**Point defects in crystals that contain tantalum: calculated change in volume per atom and distance to the site's neighbours**

The table below lists the change in volume per atom and distance to the site's neighbours of 11 point defects in crystals that contain tantalum, all calculated with PBE in GPAW.

```
crystal	crystal structure	defect	change in volume (%)	mean distance to neighbours (Å)
Ta2NbVC2	P3m1	16.7% Ti	0.513	2.15
TiTa3C4	Pm-3m	25% W	0.119	2.24
TaNbP2	Cm	25% Mo	-1.250	2.51
TaNb2P3	C2	25% Mo	-1.627	2.51
TaAgS3	Cmcm	16.7% P	-0.786	2.52
Ta5Si3	I4/mcm	16.7% Ge	0.844	2.63
TaAlRu2	P4/mmm	25% Ge	-0.070	2.64
TaNbAsP	Pc	12.5% Se	0.643	2.64
Ti2TaNbRu4	P4/mmm	25% Hf	1.943	2.76
Ta	bcc	12.5% Zr	2.353	2.90
TaTe4	Cccm	Bi-doped, cell of 30 atoms	3.798	3.17
```

In these crystals, a larger distance to the site's neighbours generally goes along with a larger change in volume per atom. The trend does not hold for every pair. For TaAgS3 with 16.7% P the distance to the site's neighbours is 2.52 Å, larger than the 2.15 Å of Ta2NbVC2 with 16.7% Ti, but the change in volume per atom of TaAgS3 with 16.7% P is -0.786 %, which is smaller than the 0.513 % found for Ta2NbVC2 with 16.7% Ti.